We look at 12 platinum-doped crystals in this table. The columns hold the distance to the site's neighbours, density of states near the Fermi level, substitution energy and change in volume per atom. Every value was calculated with the unnamed code using r2SCAN+rVV10.

| crystal | crystal structure | defect | mean distance to neighbours (Å) | DOS within 0.4 eV of the Fermi level (states/eV per atom) | substitution energy (eV) | change in volume (%) |
|---|---|---|---|---|---|---|
| CoSi2 | fluorite | Pt-doped, cell of 24 atoms | 2.449 | 0.276 | −0.15 | 2.94 |
| Ti5Ni4P4 | I4/m | Pt-doped, cell of 26 atoms | 2.619 | 0.630 | 0.30 | 2.01 |
| ThNi2 | cubic Laves | Pt-doped, cell of 24 atoms | 2.627 | 0.949 | −1.31 | 1.57 |
| In2Ni3Se2 | R-3m | Pt-doped, cell of 28 atoms | 2.423 | 0.470 | −0.22 | 1.52 |
| Ni2Ge | P6_3/mmc | Pt-doped, cell of 36 atoms | 2.649 | 0.541 | 0.06 | 1.43 |
| Fe | fcc | Pt-doped, cell of 27 atoms | 2.615 | 0.862 | −0.83 | 1.29 |
| Ir5Sn7 | I4mm | Pt-doped, cell of 36 atoms | 2.798 | 0.313 | −0.33 | 0.37 |
| CaRh2 | cubic Laves | Pt-doped, cell of 24 atoms | 2.669 | 0.847 | −1.07 | 0.33 |
| VIr3 | Cu3Au type | Pt-doped, cell of 32 atoms | 2.705 | 0.596 | 0.12 | 0.20 |
| InPd3 | I4/mmm | Pt-doped, cell of 32 atoms | 2.818 | 0.493 | 0.16 | 0.10 |
| In7Pd3 | Im-3m | Pt-doped, cell of 40 atoms | 2.793 | 0.212 | −0.22 | 0.03 |
| SiTe2 | CdI2 type | Pt-doped, cell of 27 atoms | 2.684 | 0.298 | −1.80 | −0.25 |

A rough rule holds in this set. A larger change in volume per atom tends to come with a smaller distance to the site's neighbours. Treat it as a tendency only. Here is a case that breaks the rule. Pt-doped Ir5Sn7 has a change in volume per atom of 0.37 %, Pt-doped SiTe2 one of −0.25 %. So the change in volume per atom is larger for Pt-doped Ir5Sn7. Its distance to the site's neighbours is 2.798 Å, though, and that is larger than 2.684 Å for Pt-doped SiTe2. The mean change in volume per atom is 1.63 % for the 4 crystals that contain nickel. It is 0.63 % for the others in the table. Which crystal has the largest change in volume per atom? It is Pt-doped CoSi2, at 2.94 %. The smallest belongs to Pt-doped SiTe2, at −0.25 %.

These are neutral defects. Their energies are given for atoms exchanged with the pure elements.